### Net spin moment per atom, work function and density of states near the Fermi level across films with (100) faces

Below are 9 films with (100) faces. The net spin moment per atom, work function and density of states near the Fermi level shown for them are PBE results from VASP 6.6.1.

| crystal | crystal structure | film | net moment per atom (μB) | work function (eV) | DOS within 0.2 eV of the Fermi level (states/eV per atom) |
|---|---|---|---|---|---|
| NiPt2Mo(100) | – | 9 Å, Ni at the surface | 0.00 | 4.832 | 1.16 |
| SrCoNiAs2(100) | I-4m2 | 8.1 Å | 0.08 | 3.880 | 0.61 |
| ZrCoH3(100) | Cmcm | 5.3 Å | 0.11 | 3.596 | 0.45 |
| AlCo(100) | Pmmn | 8.0 Å | 0.29 | 4.325 | 0.98 |
| Ni2Au(100) | C2/m | 19.6 Å | 0.37 | 5.108 | 1.50 |
| Ni2Pd(100) | Immm | 5.3 Å | 0.59 | 4.556 | 1.91 |
| CaMn2Pb2(100) | I4/mmm | 9.0 Å | 1.48 | 3.778 | 0.89 |
| MnFe6(100) | C2/m | 13.3 Å | 2.17 | 4.210 | 1.06 |
| Fe5Ni(100) | Cmmm | 8.1 Å | 2.36 | 4.704 | 0.91 |

The work function and the density of states near the Fermi level tend to move together. A larger work function usually comes with a higher density of states near the Fermi level. There can be exceptions. NiPt2Mo(100) and Ni2Pd(100) break the pattern. The work function of NiPt2Mo(100) is larger: 4.832 eV against 4.556 eV. But its density of states near the Fermi level is lower: 1.16 states/eV per atom against 1.91 states/eV per atom. 5 of the crystals contain nickel. Their average work function comes to 4.616 eV. The other crystals average 3.977 eV.